Debye temperature and effective hole mass for crystals that contain strontium

This page gathers Debye temperature and effective hole mass for 15 crystals that contain strontium. None of these numbers are measured. They come from PBEsol calculations run in VASP.

```
crystal           structure  elastic Debye temperature (K)  hole mass (mₑ)
SrMgSe2                R-3m                          294.1           0.340
SrHfS3     cubic perovskite                          328.2           0.564
SrAs2O6               P-31m                          506.7           3.306
Sr2CaO3               P-3m1                          489.3           0.807
BaSr3Sb2O              I4mm                          237.6           0.216
RbSr2AsI2             P-6m2                          172.3           0.765
Sr2HfSnO6              P4/m                          514.8           1.108
BaSr3O4               Pm-3m                          393.0           0.843
SrLiAs                P-6m2                          309.0           0.502
SrTiAl2O6            P4/mmm                          793.9           0.618
Sr2ZrPbO6             Fm-3m                          449.9           1.239
SrMg2Sb2              P-3m1                          268.3           0.235
Sr3VO4                Pm-3m                          478.3           3.810
SrGaSnH                P3m1                          296.4           0.070
SrMgTe2                R-3m                          227.8           0.288
```

If you compare pairs of crystals, the one with the higher Debye temperature mostly also has the larger effective hole mass. Not every pair follows this. For SrTiAl2O6 the Debye temperature is 793.9 K and the effective hole mass is 0.618 mₑ. For Sr2ZrPbO6 they are 449.9 K and 1.239 mₑ. So the higher Debye temperature here comes with the smaller effective hole mass. SrGaSnH is also an exception when compared with RbSr2AsI2. Its Debye temperature is higher, 296.4 K compared with 172.3 K, while its effective hole mass is smaller, 0.070 mₑ compared with 0.765 mₑ. Compare SrAs2O6 and Sr2HfSnO6. Their Debye temperature is close (506.7 K versus 514.8 K), while their effective hole mass is not (3.306 mₑ versus 1.108 mₑ). Among these crystals, Sr3VO4 has the largest effective hole mass (3.810 mₑ) and SrGaSnH the smallest (0.070 mₑ).